Entropy at 298 K, effective electron mass, linear thermal expansion coefficient at 300 K and Poisson's ratio of crystals of space group P3m1

We calculated entropy at 298 K, effective electron mass, linear thermal expansion coefficient at 300 K and Poisson's ratio for 10 crystals of space group P3m1 with PBEsol, using VASP. The table gives the results.

| crystal | entropy at 298 K (J/(K·mol of atoms)) | electron mass (mₑ) | linear thermal expansion at 300 K (×10⁻⁶/K) | Poisson's ratio |
|---|---|---|---|---|
| AlBPN | 11 | 0.42 | 2.99 | 0.23 |
| BaAlSiH | 24 | 0.27 | 11.42 | 0.19 |
| ZnCd2Te2Se | 45 | 0.05 | 6.41 | 0.34 |
| MgZn2Te3 | 41 | 0.11 | 6.47 | 0.32 |
| AlGa2As3 | 31 | 0.05 | 5.13 | 0.25 |
| Zn2SeS | 33 | 0.13 | 6.94 | 0.31 |
| Al2GaSb3 | 35 | 0.05 | 4.50 | 0.27 |
| InB2N3 | 11 | 0.28 | 6.98 | 0.30 |
| BaAlGeH | 27 | 0.26 | 12.64 | 0.19 |
| MgZnBeTe3 | 36 | 0.14 | 6.53 | 0.31 |

Of the crystals listed, 4 contain zinc. Their mean effective electron mass is 0.11 mₑ, compared with 0.22 mₑ for the others. In most cases, the entropy at 298 K decreases as the effective electron mass increases. Against this tendency, MgZnBeTe3 has a larger effective electron mass than AlGa2As3 (0.14 mₑ against 0.05 mₑ) and still a higher entropy at 298 K (36 J/(K·mol of atoms) against 31 J/(K·mol of atoms)).